For 12 crystals that contain palladium, the table gives minimum optical phonon frequency and volume per atom as calculated with PBEsol in VASP.

```
crystal,structure,min. optical phonon at Γ (cm⁻¹),volume per atom (Å³)
CoNiPd,I4mm,147.99,11.901
NiPdSi2,Pmn2_1,110.46,13.258
VPd2,Immm,141.01,13.846
Zn2AlPd,F-43m,111.93,14.066
LiGa2Pd,Heusler,147.40,14.078
PdIr2,I4/mmm,127.82,14.252
PdMo3,Cu3Au type,164.95,15.008
Pd3Pb,Cu3Au type,96.40,16.461
CaPd5Se,P4/mmm,88.21,16.616
LiPdSn2,Heusler,77.75,18.608
BaPd2GeP,P4mm,94.01,19.684
Rb2PdC2,P-3m1,37.22,25.833
```

Rb2PdC2 has the largest volume per atom, 25.833 Å³, and CoNiPd the smallest, 11.901 Å³. Crystals with a larger volume per atom mostly have a lower minimum optical phonon frequency. One exception is PdMo3. Its volume per atom is larger than that of NiPdSi2, 15.008 Å³ against 13.258 Å³, but its minimum optical phonon frequency is higher, 164.95 cm⁻¹ against 110.46 cm⁻¹.